Point defects in crystals that contain niobium: calculated change in volume per atom and distance to the site's neighbours

The table lists the change in volume per atom and distance to the site's neighbours of 8 point defects in crystals that contain niobium, as calculated at the r2SCAN level with VASP.

```
crystal     crystal structure                      defect  change in volume (%)  mean distance to neighbours (Å)
NbC                 rock salt                    6.25% Cl                 3.526                            2.537
NbSiC2                 P6_3mc   P-doped, cell of 32 atoms                 2.941                            2.271
LaNbO4                   C2/c  Sr-doped, cell of 24 atoms                 2.131                            2.570
TaNbAs2                  Imm2                      20% Zr                 1.435                            2.673
NbSiAs                 P4/nmm  Zr-doped, cell of 24 atoms                 1.373                            2.743
Ti7Nb3Si6               P-62m  Hf-doped, cell of 32 atoms                 0.776                            3.047
Zr4NbN5                  C2/m                     6.67% O                 0.222                            2.381
Ta2NbSbO10                 Cm                       10% N                -1.104                            2.002
```

From the values obtained, no clear connection between the change in volume per atom and the distance to the site's neighbours is found.